We calculated the minimum direct gap and effective electron mass of 11 crystals that contain oxygen with TPSS, using VASP, and collect the values below. Structures used here come from earlier relaxations with LDA.

| crystal | structure | minimum direct gap (eV) | electron mass (mₑ) |
|---|---|---|---|
| Li2MoSnO6 | R-3 | 2.9 | 1.111 |
| TaGaO4 | C2 | 3.7 | 1.021 |
| TaGaO4 | P1 | 4.4 | 0.834 |
| ZrSiGeO6 | P2 | 5.2 | 0.776 |
| K2SeO | P6_3mc | 1.2 | 0.727 |
| HfSiGeO6 | P2 | 5.1 | 0.655 |
| WSnO5 | Pmn2_1 | 1.0 | 0.593 |
| La2GaInO6 | R-3 | 3.9 | 0.543 |
| BaSrZr2O6 | Fm-3m | 3.4 | 0.470 |
| YAl3O6 | R3 | 5.4 | 0.444 |
| SnSiO4 | I4_1md | 2.8 | 0.289 |

The effective electron mass is largest for Li2MoSnO6 at 1.111 mₑ and smallest for SnSiO4 at 0.289 mₑ. Sorting the crystals by minimum direct gap gives no recognizable pattern in the effective electron mass.